**Mean nearest-neighbour distance and band gap of films with (010) faces that contain fluorine**

The following table gives calculated mean nearest-neighbour distance and band gap for 8 films with (010) faces that contain fluorine. The calculations used PBE and were carried out with GPAW.

```
crystal	crystal structure	film	mean nearest-neighbour distance (Å)	band gap (eV)
PtF4(010)	Fdd2	9.6 Å	1.902	0.00
SrMgF4(010)	Cmc2_1	22.1 Å	2.072	6.34
Al4As3F3(010)	Cm	5.9 Å	2.074	1.15
CaMgF4(010)	Cmmm	3.6 Å	2.097	3.73
YF3(010)	Pnma	6.9 Å	2.220	7.08
CaF2(010)	Pnma	7.3 Å	2.268	6.56
BaF2(010)	Pnma	6.2 Å	2.556	5.59
Cs4NF(010)	C2/m	4.5 Å	2.731	0.00
```

The mean nearest-neighbour distance does not follow the band gap in any evident way within this set. Values of the mean nearest-neighbour distance lie between 1.902 Å, for PtF4(010), and 2.731 Å, for Cs4NF(010).